**Films with (11-20) faces that contain carbon: surface energy and work function**

This table lists surface energy and work function for 18 films with (11-20) faces that contain carbon. All values were calculated with PBE in CP2K.

| crystal | crystal structure | film | surface energy (J/m²) | work function (eV) |
|---|---|---|---|---|
| GeSiC2(11-20) | R3m | 4.8 Å | 1.7 | 5.065 |
| Si3SnC4(11-20) | R3m | 4.8 Å | 2.3 | 5.053 |
| SiC(11-20) | R-3m | 6.2 Å | 2.5 | 4.957 |
| WC(11-20) | WC type | 10.2 Å | 3.8 | 4.631 |
| MoC(11-20) | WC type | 5.8 Å | 3.3 | 4.288 |
| TaNbC2(11-20) | R-3m | 4.8 Å | 3.3 | 4.213 |
| AlWCN(11-20) | P3m1 | 9.4 Å | 1.7 | 4.208 |
| TiTaC2(11-20) | R-3m | 4.7 Å | 3.7 | 3.971 |
| TiNbAlC(11-20) | P6_3mc | 4.6 Å | 2.5 | 3.719 |
| HfNbCN(11-20) | R3m | 4.8 Å | 3.0 | 3.664 |
| Hf3NbC4(11-20) | R-3m | 8.1 Å | 3.6 | 3.616 |
| HfTiC2(11-20) | R-3m | 9.6 Å | 3.6 | 3.468 |
| TaNbC(11-20) | P3m1 | 6.2 Å | 3.3 | 3.457 |
| HfWC(11-20) | P3m1 | 7.8 Å | 3.0 | 3.451 |
| HfMoC(11-20) | P3m1 | 7.8 Å | 2.7 | 3.365 |
| ZrWC(11-20) | P3m1 | 4.7 Å | 2.5 | 3.334 |
| Nb3VC2(11-20) | P3m1 | 9.3 Å | 2.9 | 3.309 |
| Y2C(11-20) | R-3m | 7.2 Å | 1.2 | 2.659 |

The surface energy ranges from 1.2 J/m² for Y2C(11-20) to 3.8 J/m² for WC(11-20). The work functions and the surface energies in this table are not clearly related. The 3 crystals that contain silicon have a mean surface energy of 2.2 J/m². The others have a mean of 2.9 J/m².